Density and volume per atom of crystals that contain zirconium

This table contains 13 crystals that contain zirconium. Their density and volume per atom were not taken from experiment but calculated with PET-MAD-S 1.6 in UPET 0.3.1. The mean atomic mass is not a calculated result but follows directly from the chemical formula.

```
crystal,structure,density (g/cm³),volume per atom (Å³),mean atomic mass (u)
Zr2NbRuN4,Cmmm,8.02,11.190,54.1
Zr2Hf2Si3Ge,Pm,8.23,17.568,87.0
ZrTaC2,P4/mmm,10.23,12.021,74.0
ZrCuHg2,F-43m,12.35,18.682,139.0
ZrHf2TiO8,Cmm2,7.15,12.070,52.0
ZrHfMo4N6,P-3m1,9.55,10.690,61.5
ZrTi3O8,Amm2,4.52,11.110,30.2
ZrGa,Pnma,6.90,19.370,80.5
ZrTi3O8,P1,4.81,10.430,30.2
ZrNbN2,P-6m2,7.79,11.308,53.0
Zr2Ti3N5,I4/mmm,6.13,10.737,39.6
Zr5Sn4,P6_3/mcm,7.70,22.312,103.4
Zr2In3Au3,P-4m2,11.60,19.997,139.7
```

The largest volume per atom in the table is found for Zr5Sn4 (22.312 Å³), the smallest for ZrTi3O8 (P1) (10.430 Å³). A tendency is seen for the volume per atom to be larger where the mean atomic mass is higher. Against this tendency, the volume per atom of ZrHfMo4N6 (10.690 Å³) is smaller than that of ZrHf2TiO8 (12.070 Å³), even though the mean atomic mass of ZrHfMo4N6 (61.5 u) is higher than that of ZrHf2TiO8 (52.0 u). The 4 crystals that contain nitrogen have a mean volume per atom of 10.981 Å³, the remaining ones a mean of 15.951 Å³.